Below are 9 cobalt-doped crystals. The distance to the site's neighbours, change in volume per atom and substitution energy shown for them are MACE-MPA-0 results from MACE 0.3.16.

| crystal | crystal structure | defect | mean distance to neighbours (Å) | change in volume (%) | substitution energy (eV) |
|---|---|---|---|---|---|
| PtP2 | Pa-3 | Co-doped, cell of 24 atoms | 2.2896 | -1.94 | 1.1 |
| MnSe | NiAs type | Co-doped, cell of 36 atoms | 2.6557 | -1.55 | 0.8 |
| LaAl2Ru2B | P4/mmm | Co-doped, cell of 24 atoms | 2.0485 | -1.15 | 0.5 |
| TaRuSb | half-Heusler | Co-doped, cell of 24 atoms | 2.6158 | -1.13 | 0.6 |
| Ru2SiGe | P2_1 | Co-doped, cell of 32 atoms | 2.7113 | -1.04 | 0.3 |
| Si4Ge3C | R3m | Co-doped, +3% biaxial strain in the (111) plane, cell of 32 atoms | 1.8457 | -0.95 | 0.7 |
| IrRu | R-3m | Co-doped, cell of 32 atoms | 2.6904 | -0.61 | 0.3 |
| NiSe | NiAs type | Co-doped, cell of 32 atoms | 2.5119 | -0.24 | 0.2 |
| Al4NiPt3 | R3 | Co-doped, cell of 32 atoms | 2.5568 | -0.17 | 0.4 |

The change in volume per atom and the substitution energy tend to go opposite ways. A larger change in volume per atom usually comes with a lower substitution energy. There can be exceptions. Compare Co-doped Si4Ge3C with Co-doped LaAl2Ru2B. The change in volume per atom is -0.95 % for Co-doped Si4Ge3C and -1.15 % for Co-doped LaAl2Ru2B. The substitution energy is 0.7 eV for Co-doped Si4Ge3C and 0.5 eV for Co-doped LaAl2Ru2B. So here the trend breaks, since the substitution energy of Co-doped Si4Ge3C is higher. Co-doped Al4NiPt3 has the largest change in volume per atom here, -0.17 %. Co-doped PtP2 has the smallest, -1.94 %.